**Maximum zone-centre phonon frequency without LO shift, Young's modulus and bulk modulus of crystals of space group I4/mmm**

I calculated the maximum zone-centre phonon frequency without LO shift, Young's modulus and bulk modulus of 7 crystals of space group I4/mmm with PET-OMat-S, using UPET 0.3.1, and collect the results in the table below.

```
crystal    max. phonon at Γ, no LO shift (cm⁻¹)  Young's modulus (GPa)  bulk modulus (GPa)
Rb5Cd2As3                                136.58                  26.21                18.4
YScPb                                    202.00                  83.30                57.5
YZn4Al8                                  296.27                  41.37                73.0
ThFe2Si2                                 411.08                 229.38               150.6
Co2NiCu                                  264.80                 190.69               182.8
Ni3Pd                                    264.08                 196.99               187.5
Hf2CrN3                                  669.94                 331.01               237.6
```

As a rule, though not without exception, a crystal with a higher Young's modulus also has a higher bulk modulus here. The trend breaks down for YScPb relative to YZn4Al8. Its Young's modulus is higher, at 83.30 GPa against 41.37 GPa, but its bulk modulus is lower, at 57.5 GPa against 73.0 GPa. I find the highest Young's modulus for Hf2CrN3 (331.01 GPa) and the lowest Young's modulus for Rb5Cd2As3 (26.21 GPa).